What we had here were 12 crystals of space group R3m, and for each of them we calculated the density, mean nearest-neighbour distance, minimum direct gap and effective hole mass with LDA, using the unnamed plane-wave code.

| crystal | density (g/cm³) | mean nearest-neighbour distance (Å) | minimum direct gap (eV) | hole mass (mₑ) |
|---|---|---|---|---|
| Ti2AlPt2P | 9.1 | 2.50 | 0.6 | 0.866 |
| WS2 | 8.0 | 2.39 | 2.0 | 0.637 |
| AlInCdO4 | 6.4 | 1.97 | 1.2 | 2.438 |
| RbLiTaNbO6 | 6.2 | 2.00 | 2.4 | 1.564 |
| Sc3GaInN5 | 6.0 | 2.19 | 1.6 | 0.595 |
| BaSrZr2O6 | 6.0 | 2.18 | 3.3 | 1.264 |
| GaInSeS | 5.1 | 2.47 | 0.7 | 0.199 |
| Mg3Zn5Te6Se2 | 5.0 | 2.57 | 0.7 | 0.291 |
| Ga2AsP | 4.9 | 2.36 | 1.0 | 0.146 |
| AlInP2 | 3.8 | 2.40 | 1.4 | 0.255 |
| Al5As3P2 | 3.3 | 2.39 | 2.2 | 0.285 |
| Al5As2P3 | 3.0 | 2.37 | 2.2 | 0.302 |

- The highest density in the table belonged to Ti2AlPt2P (9.1 g/cm³), and the lowest density belonged to Al5As2P3 (3.0 g/cm³).
- We saw effective hole mass follow density in the main, so that a higher density usually went with a larger effective hole mass.
- GaInSeS and Al5As2P3 were among the cases that broke the trend. With 5.1 g/cm³, GaInSeS had a density that was higher than the 3.0 g/cm³ of Al5As2P3, and still its effective hole mass of 0.199 mₑ was smaller than the 0.302 mₑ of Al5As2P3.